# Calculated refractive index at 193 nm and median optical transition energy of crystals of space group P4/mmm that contain oxygen

The following values of the refractive index at 193 nm and median optical transition energy refer to 7 crystals of space group P4/mmm that contain oxygen and were obtained from r2SCAN (shifted to the DD-r2SCANH gap) calculations performed with VASP. Unlike the other columns, the mean atomic mass is obtained from the formula alone and not from the calculations.

| crystal | refractive index at 193 nm | median optical transition energy (eV) | mean atomic mass (u) |
|---|---|---|---|
| Ba2ZrTiO6 | 2.06 | 9.7 | 50.97 |
| Sr2ZrTiO6 | 1.99 | 9.6 | 41.03 |
| Ca2ZrTiO6 | 2.30 | 9.2 | 31.52 |
| SrCaTi2O6 | 2.11 | 8.3 | 31.94 |
| HfSnPb2O6 | 2.50 | 7.8 | 80.76 |
| ZrSnPb2O6 | 2.48 | 7.6 | 72.03 |
| ZrTiPb2O6 | 2.46 | 7.2 | 64.95 |

In general, a higher median optical transition energy goes together with a lower refractive index at 193 nm in this set, although the relation is not strict. The tendency does not hold for HfSnPb2O6 and ZrTiPb2O6. With a median optical transition energy of 7.8 eV, HfSnPb2O6 exceeds ZrTiPb2O6 (7.2 eV) in this respect, but its refractive index at 193 nm of 2.50 is higher than that of ZrTiPb2O6, which is 2.46. For Ca2ZrTiO6 9.2 eV, Sr2ZrTiO6 9.6 eV, Ba2ZrTiO6 9.7 eV, which differ only by one element moving down a group of the periodic table, the median optical transition energy is larger at each successive step. These results do not indicate whether every crystal listed can be prepared. Some of them have not been made and exist only in calculations.